Listed below are the calculated surface energy, electron affinity and net spin moment per atom of 6 films with (110) faces that contain oxygen. All values come from PBE calculations carried out in VASP.

```
crystal       crystal structure    film  surface energy (J/m²)  electron affinity (eV)  net moment per atom (μB)
Cu2P2O7(110)               C2/m  10.4 Å                  0.313                   6.613                      0.18
V2Mn2O7(110)               C2/m   5.1 Å                  0.403                   4.900                      0.91
VCrO4(110)               I4_1md   9.1 Å                  0.515                   5.987                      0.50
HfVO4(110)               I4_1md   7.1 Å                  0.759                   4.701                      0.17
NbCrO4(110)              I4_1md   4.7 Å                  0.863                   5.036                      0.50
TiTaO4(110)              I4_1md   9.5 Å                  0.871                   4.316                      0.17
```

Among these crystals, the surface energy of TiTaO4(110) is the highest, at 0.871 J/m². That of Cu2P2O7(110) is the lowest, at 0.313 J/m². As a general tendency, the electron affinity is smaller where the surface energy is higher. The tendency does not hold for every pair. For VCrO4(110), the surface energy is higher than for V2Mn2O7(110) (0.515 J/m² and 0.403 J/m²), but the electron affinity is larger (5.987 eV and 4.900 eV).